## Survey of formation energy and maximum atomic spin moment across crystals of space group Cmcm

We consider 10 crystals of space group Cmcm. Their formation energy and maximum atomic spin moment were computed in GPAW at the PBEsol level and are listed below. One column differs in kind. The mean atomic mass follows from the formula and is not a calculated result.

\begin{tabular}{lrrr}
\hline
crystal & formation energy (eV/atom) & max. spin moment of an atom (μB) & mean atomic mass (u) \\
\hline
MgVO3 & -2.5306 & 1.0 & 25 \\
TiCrB3 & -0.6129 & 1.0 & 26 \\
NaVCuO4 & -1.7063 & 0.6 & 29 \\
CuSeO4 & -0.5636 & 0.6 & 34 \\
VCdO3 & -1.8338 & 1.0 & 42 \\
MnAgO2 & -1.0500 & 3.5 & 49 \\
Fe2Ni & 0.0199 & 2.4 & 57 \\
Fe2CoPd & 0.0650 & 2.7 & 69 \\
MnCu2Sn & 0.0640 & 3.1 & 75 \\
CoPbSeO & -0.4454 & 2.2 & 90 \\
\hline
\end{tabular}

The formation energy spans a range from -2.5306 eV/atom for MgVO3 to 0.0650 eV/atom for Fe2CoPd. On the whole, the mean atomic mass is higher where the formation energy is higher. This is a tendency, not a law.

Compare TiCrB3 and VCdO3. The formation energy of TiCrB3 is higher, at -0.6129 eV/atom against -1.8338 eV/atom. Yet its mean atomic mass is lower: 26 u against 42 u. CuSeO4 is a further exception. Its formation energy is higher than that of MnAgO2, -0.5636 eV/atom against -1.0500 eV/atom. Yet its mean atomic mass is lower, 34 u against 49 u.